The net spin moments per atom of crystals of three elements

I ran SCAN calculations in VASP for 12 crystals of three elements, and the table gives the net spin moments per atom that came out of them. All structures come from an earlier relaxation with LDA. I did not calculate the mean atomic mass. It comes directly from the chemical formula.

| crystal | net moment per atom (μB) | mean atomic mass (u) |
|---|---|---|
| K2MoCl6 (Fm-3m) | 0.222 | 43.0 |
| LiFeS2 (P-3m1) | 0.250 | 31.7 |
| TiAlNi (Amm2) | 0.289 | 44.5 |
| NbVO4 (I-4m2) | 0.328 | 34.6 |
| FeNiB2 (Amm2) | 0.333 | 34.0 |
| TiInNi (Amm2) | 0.348 | 73.8 |
| La2ScV (Pmm2) | 0.655 | 93.4 |
| La3GdO6 (P3m1) | 0.700 | 67.0 |
| ZnCo2Au (C2/m) | 0.874 | 95.1 |
| Co2CuAg (Pmm2) | 0.876 | 72.3 |
| InFeO3 (P6_3/mmc) | 0.960 | 43.7 |
| ErNiSb (half-Heusler) | 1.000 | 115.9 |

As a tendency, the mean atomic mass and the net spin moment per atom rise together in this table. TiInNi and InFeO3 go against this: with 73.8 u against 43.7 u, TiInNi has the higher mean atomic mass, while its net spin moment per atom (0.348 μB) is smaller than that of InFeO3 (0.960 μB).